The net spin moment per atom and band gap on the k-point mesh tabulated here were calculated for 8 crystals that contain oxygen. The calculations used r2SCAN and were run in VASP 6.6.1. Structural relaxation was carried out separately, with PBE+U, before the present calculations were run. A gap below 0.1 eV counts as zero. The mean atomic mass listed here requires no calculation beyond averaging the atomic masses in the formula.

| crystal | net moment per atom (μB) | gap on the k-point mesh (eV) | mean atomic mass (u) |
|---|---|---|---|
| SrCa2Mn2O6 (I4/mmm) | 0.0 | 0.87 | 34 |
| Cs2Ga2Co2O7 (C2/m) | 0.0 | 1.54 | 49 |
| Ni2AsP2O10 (P2_1/m) | 0.0 | 0.20 | 28 |
| Rb4V2O5 (P2_1/c) | 0.0 | 0.54 | 48 |
| Ta2Mn4O9 (P-3c1) | 0.0 | 2.64 | 48 |
| CrAlCdO4 (Imma) | 0.4 | 2.23 | 36 |
| LiCr4Ni3O12 (Im-3) | 0.7 | 0.00 | 29 |
| K2Mn4O9 (P4_2/m) | 0.8 | 0.53 | 29 |

The largest band gap on the k-point mesh in the table belongs to Ta2Mn4O9 (2.64 eV). The smallest band gap on the k-point mesh belongs to LiCr4Ni3O12 (0.00 eV). As a rule, though not without exceptions, the crystals with a higher mean atomic mass are also those with a larger band gap on the k-point mesh. Cs2Ga2Co2O7 and Ta2Mn4O9 illustrate an exception: the mean atomic mass of Cs2Ga2Co2O7 (49 u) is higher than that of Ta2Mn4O9 (48 u), but the band gap on the k-point mesh of Cs2Ga2Co2O7 (1.54 eV) is smaller than that of Ta2Mn4O9 (2.64 eV).